For 16 point defects in crystals that contain ruthenium, the change in volume per atom and substitution energy were calculated with HSE06 using the unnamed plane-wave code. The results are collected in the following table.

| crystal | crystal structure | defect | change in volume (%) | substitution energy (eV) |
|---|---|---|---|---|
| Ru2B3 | P6_3/mmc | Fe-doped, cell of 40 atoms | -1.0 | 2.080 |
| NbRu3 | Cu3Au type | V-doped, cell of 32 atoms | -0.9 | 0.408 |
| TiRu | CsCl type | Co-doped, cell of 32 atoms | -0.7 | 1.992 |
| Ru | hcp | Fe-doped, cell of 36 atoms | 0.0 | 0.326 |
| Al3Ru4Mo | I4/mmm | Ir-doped, cell of 32 atoms | 0.1 | -0.676 |
| RuSi | CsCl type | Cu-doped, cell of 32 atoms | 0.1 | 3.337 |
| Al3Rh2Ru | P4/mmm | Zn-doped, cell of 24 atoms | 0.1 | 1.536 |
| Al2Ru | Fddd | Ir-doped, cell of 48 atoms | 0.2 | 0.412 |
| CaRu4Sn6 | I-42m | Bi-doped, cell of 33 atoms | 0.5 | 0.213 |
| AlRu | CsCl type | W-doped, cell of 32 atoms | 0.8 | -0.213 |
| NbAlRu2 | Heusler | Sn-doped, cell of 32 atoms | 1.0 | 1.901 |
| SrRuTeO6 | P312 | F-doped, cell of 27 atoms | 1.3 | -0.463 |
| Mg3Sc2Ru | P4/mmm | Ca-doped, cell of 54 atoms | 1.7 | 0.211 |
| RuO2 | P4_2/mnm | Na-doped, cell of 24 atoms | 2.6 | 1.520 |
| Sr2RuO4 | I4/mmm | P-doped, cell of 35 atoms | 4.1 | 5.198 |
| BaRuO3 | R-3m | S-doped, cell of 30 atoms | 4.4 | 1.817 |

The change in volume per atom ranges from -1.0 % for Fe-doped Ru2B3 to 4.4 % for S-doped BaRuO3. For the crystals listed, the substitution energy gives no reliable indication of the change in volume per atom. All defects are treated as neutral, and their energies refer to atoms exchanged with the pure elements.